### Sheets that contain tin: electron affinity, ionisation energy and band gap

The table holds calculated electron affinity, ionisation energy and band gap for 12 sheets that contain tin. The method was LDA, and the program was GPAW 26.7.0. The atomic positions and cells had already been relaxed with PBE+D3(BJ).

```
crystal                  form  electron affinity (eV)  ionisation energy (eV)  band gap (eV)
TiSnF8           single layer                   7.072                   10.98            3.9
SnPb3I8          single layer                   4.144                    6.23            2.1
SnS2       parallel, S over S                   5.452                    6.79            1.3
SnP2S6           single layer                   5.167                    6.37            1.2
Pt2SnSe6         single layer                   4.619                    5.60            1.0
PtSnS4               3 layers                   5.204                    6.18            1.0
GeSnS4               3 layers                   5.740                    6.49            0.7
HfSn2S6              2 layers                   5.957                    6.69            0.7
SnSe2            single layer                   5.535                    6.17            0.6
TiPtSnSe6            2 layers                   5.163                    5.56            0.4
Hf2TiSnS8            2 layers                   6.230                    6.49            0.3
HfSnS4               3 layers                   6.570                    6.65            0.0
```

Sort the crystals by electron affinity. The ionisation energy then mostly grows as well. So a larger electron affinity tends to mean a higher ionisation energy. The trend fails for Hf2TiSnS8 and SnS2. Their electron affinity values are 6.230 eV and 5.452 eV. Their ionisation energy values are 6.49 eV and 6.79 eV. The ionisation energy of Hf2TiSnS8 is lower, although its electron affinity is larger.

Take the 3 crystals that contain hafnium. Their electron affinity is 6.252 eV on average. The remaining crystals average 5.344 eV. Of all the crystals, TiSnF8 has the largest electron affinity. It is 7.072 eV. At the other end stands SnPb3I8, with 4.144 eV.